The table below lists the densities of 11 crystals of space group Cmmm, as I calculated them with PBE in VASP. No calculation was needed for the mean atomic mass, since the formula fixes it.

```
crystal	density (g/cm³)	mean atomic mass (u)
BAs5	5.0	64.24
Sc3AlP	2.6	38.56
ZrH4	4.0	19.05
GeSn5	6.9	111.03
BiTe4	6.9	143.88
BaTlN	5.6	118.57
TlBr3	4.0	111.02
CaSi2N2	1.9	24.85
Mg2ZnO3	2.8	27.00
SmNb	7.9	121.63
Mg3ZnO4	4.3	25.29
```

In this table the highest density belongs to SmNb, with 7.9 g/cm³, and the lowest density to CaSi2N2, with 1.9 g/cm³. Where the mean atomic mass is higher, the density tends to be higher too. One deviation concerns Sc3AlP and ZrH4: with 38.56 u against 19.05 u, Sc3AlP has the higher mean atomic mass, yet its density, 2.6 g/cm³, is lower than the 4.0 g/cm³ of ZrH4. Although the atoms of Sc3AlP are heavier than those of ZrH4, Sc3AlP has the lower density, because its volume per atom is 25.04 Å³ compared with 7.99 Å³. With a mean atomic mass of 111.03 u for GeSn5 and 111.02 u for TlBr3, the two are close in mean atomic mass. Their density, however, is 6.9 g/cm³ and 4.0 g/cm³.